## Computed Young's modulus, lattice parameter b and lattice parameter a of some crystals of space group I2_12_12_1

For 14 crystals of space group I2_12_12_1, the following table gives the Young's modulus, lattice parameter b and lattice parameter a. All values were calculated with PET-MAD-S 1.6, using UPET.

| crystal | Young's modulus (GPa) | b (Å) | a (Å) |
|---|---|---|---|
| MgGeSbAs | 59.5 | 6.27 | 6.117 |
| AlGaSbAs | 85.0 | 5.92 | 5.923 |
| InAg5AuSn | 46.9 | 6.00 | 6.002 |
| GaCuAsBr | 55.6 | 5.87 | 5.715 |
| MgSnAsP | 62.6 | 6.06 | 5.979 |
| MgSiSbAs | 67.3 | 6.22 | 6.090 |
| CdSnAsP | 65.1 | 6.08 | 6.000 |
| BeGeAsP | 135.4 | 5.31 | 5.285 |
| InCuAsCl | 44.5 | 6.15 | 5.822 |
| AlCuBrN | 104.7 | 4.90 | 4.856 |
| Zn3Sn2PbAs2P4 | 88.7 | 5.78 | 5.785 |
| ZnSnAsP | 89.7 | 5.77 | 5.747 |
| CdSnBiSb | 44.3 | 6.70 | 6.583 |
| CdPbAsP | 55.7 | 6.15 | 6.055 |

Of all the crystals listed, CdSnBiSb has the largest lattice parameter a (6.583 Å) and AlCuBrN the smallest (4.856 Å). On the whole, the lattice parameter b is larger where the lattice parameter a is larger, though the tendency is not without exceptions. Not every pair fits, however. For InAg5AuSn and InCuAsCl the lattice parameter a is 6.002 Å and 5.822 Å, and the lattice parameter b is 6.00 Å and 6.15 Å, so the larger lattice parameter a here goes with the smaller lattice parameter b. The mean lattice parameter a is 5.464 Å for the 3 crystals that contain copper and 5.961 Å for the rest of the table.